**Lattice parameter a and elastic constant C13 computed for crystals of space group P4mm that contain nitrogen**

The table below lists the lattice parameter a and elastic constant C13 of 8 crystals of space group P4mm that contain nitrogen, calculated with PBEsol in VASP.

```
crystal	a (Å)	C13 (GPa)
ScAl2GaN4	3.0020	154.01
Ti2TaWN2	3.0523	166.73
ScAl2InN4	3.0987	136.10
Nb2Si2CN	3.1348	165.85
Y2ScInN4	3.3523	113.66
CaTaNO2	3.8771	110.14
SrTaNO2	3.9757	107.02
BaTaNO2	4.0516	94.62
```

Of all entries, Ti2TaWN2 shows the highest elastic constant C13, 166.73 GPa, and BaTaNO2 the lowest, 94.62 GPa. As a rule, though not without exceptions, crystals whose elastic constant C13 is higher have a smaller lattice parameter a. An exception is Ti2TaWN2: its elastic constant C13 (166.73 GPa) is higher than that of ScAl2GaN4 (154.01 GPa), yet its lattice parameter a (3.0523 Å) is larger than that of ScAl2GaN4 (3.0020 Å). Along the series CaTaNO2 110.14 GPa, SrTaNO2 107.02 GPa, BaTaNO2 94.62 GPa, in which a single element is replaced by its heavier congener, the elastic constant C13 falls monotonically. Averaged over the 3 crystals that contain oxygen, the elastic constant C13 is 103.93 GPa, and over the others 147.27 GPa.